The table lists lattice parameter b and minimum optical phonon frequency for 10 crystals of space group Pm that contain sulfur, calculated at the Stillinger-Weber level with LAMMPS.

| crystal | b (Å) | min. optical phonon at Γ (cm⁻¹) |
|---|---|---|
| Cd4Te2SeS | 4.38 | 57.95 |
| Hg4TeSe2S | 4.31 | 43.17 |
| Zn2Hg2Te3S | 4.26 | 32.10 |
| Zn3CdTe3S | 4.24 | 56.04 |
| Cd4Hg4SeS7 | 4.15 | 45.04 |
| Zn2Hg2TeSeS2 | 4.15 | 60.52 |
| ZnHg3SeS3 | 4.11 | 56.36 |
| Zn3CdSeS3 | 3.96 | 84.92 |
| Zn3HgS4 | 3.92 | 73.04 |
| Zn3HgSeS3 | 3.92 | 68.70 |

The minimum optical phonon frequency ranges from 32.10 cm⁻¹ for Zn2Hg2Te3S to 84.92 cm⁻¹ for Zn3CdSeS3. As a rule, though not strictly, the minimum optical phonon frequency falls as the lattice parameter b rises in this table. The tendency does not hold for Cd4Te2SeS and Cd4Hg4SeS7. With a larger lattice parameter b (4.38 Å against 4.15 Å), Cd4Te2SeS still has a higher minimum optical phonon frequency (57.95 cm⁻¹ against 45.04 cm⁻¹). The mean minimum optical phonon frequency is 49.96 cm⁻¹ for the 5 crystals that contain tellurium and 65.61 cm⁻¹ for all others.